The electron affinity, mean nearest-neighbour distance and minimum direct gap listed here for 18 films that contain aluminium are calculated values. We obtained them with PBEsol in VASP.

```
crystal            crystal structure                    film  electron affinity (eV)  mean nearest-neighbour distance (Å)  minimum direct gap (eV)
AlGaS3(001)                     C2/m                  13.5 Å                   5.236                               2.2620                    1.386
Al5As4P(100)                   I-4m2                   6.0 Å                   5.182                               2.4188                    0.501
Al5InAs3P3(010)                   Cm                   6.0 Å                   5.122                               2.3911                    0.372
AlGa2AsP2(100)                 I-4m2                   5.9 Å                   5.091                               2.3643                    0.651
AlIn2N3(010)                    Imm2                   5.1 Å                   4.508                               1.9646                    0.617
Al2Ga3AsP4(010)                   Cm                   7.8 Å                   4.305                               2.3428                    1.378
AlGa4AsP4(100)                  Imm2                   7.8 Å                   4.246                               2.3428                    1.561
Al2Ga2SbAsP2(010)                 Cm                   8.0 Å                   4.244                               2.3914                    1.261
Al2GaSb3(11-20)                    –  9 Å, Sb at the surface                   4.165                               2.6524                    1.050
AlGaInN3(100)                   P2_1                  14.7 Å                   4.150                               1.9294                    1.460
AlGaSbP(11-20)                  P3m1                   8.2 Å                   3.898                               2.4157                    1.239
AlGa2InP4(010)                    Cm                   7.8 Å                   3.880                               2.3486                    1.788
Al2GaInP4(11-20)                P3m1                   3.9 Å                   3.837                               2.3211                    2.113
Al3Ga2Sb5(100)                  Imm2                   4.4 Å                   3.794                               2.6141                    1.290
AlIn4As5(100)                  I-4m2                   4.3 Å                   3.701                               2.5408                    1.446
AlIn2P3(010)                      Cc                   3.5 Å                   3.397                               2.3933                    2.133
Al2GaN3(100)                  Cmc2_1                   9.4 Å                   3.246                               1.8529                    2.648
ScAlO3(11-20)                    R3m                   6.4 Å                   2.016                               1.8674                    3.844
```

- Across the table, a larger electron affinity tends to go with a smaller minimum direct gap.
- AlGaS3(001) and Al2GaSb3(11-20) are an example where the tendency fails: the electron affinity of AlGaS3(001) is larger (5.236 eV against 4.165 eV), and still its minimum direct gap, 1.386 eV, is larger than the 1.050 eV found for Al2GaSb3(11-20).
- A further exception is AlGa4AsP4(100). Its electron affinity is larger than that of Al3Ga2Sb5(100) (4.246 eV against 3.794 eV), but its minimum direct gap is larger (1.561 eV against 1.290 eV).